The table below lists elastic constant C13, Young's modulus and Debye temperature for 11 crystals that contain nitrogen. All values were calculated with MACE-MPA-0 in MACE.

| crystal | C13 (GPa) | Young's modulus (GPa) | elastic Debye temperature (K) |
|---|---|---|---|
| Sc2AlN3 (P-3m1) | 86.8 | 350.09 | 878.60 |
| ZrNbCN (P4/nmm) | 159.1 | 383.29 | 656.07 |
| MgGeN2 (I-42d) | 123.7 | 200.98 | 620.29 |
| Ti2MoN3 (P-3m1) | 211.5 | 273.20 | 616.71 |
| Hf2TiC2N (P-3m1) | 123.8 | 437.91 | 601.64 |
| TaAlN2 (P-3m1) | 101.0 | 381.26 | 601.13 |
| Zr2Ta2PC2N (P4/mmm) | 101.0 | 323.54 | 506.52 |
| ScGaN2 (P3m1) | 73.0 | 113.08 | 435.13 |
| Si2PbN4 (I-42d) | 122.6 | 146.91 | 432.57 |
| Ga5As2P2N (R3m) | 44.7 | 78.63 | 306.69 |
| TaNbN2 (P3m1) | 195.8 | 120.77 | 301.65 |

Sc2AlN3 has the highest Debye temperature in the table, at 878.60 K. TaNbN2 has the lowest, at 301.65 K. Crystals with a higher Young's modulus mostly have a higher Debye temperature as well. It is a tendency, not a strict rule. Compare Hf2TiC2N with Sc2AlN3. Hf2TiC2N has the higher Young's modulus of the two, 437.91 GPa against 350.09 GPa. Its Debye temperature is still lower, 601.64 K against 878.60 K. A further case is TaAlN2 next to MgGeN2. The Young's modulus is 381.26 GPa for TaAlN2 and 200.98 GPa for MgGeN2, which makes it higher for TaAlN2. The Debye temperature of TaAlN2, at 601.13 K, is still lower than that of MgGeN2, at 620.29 K.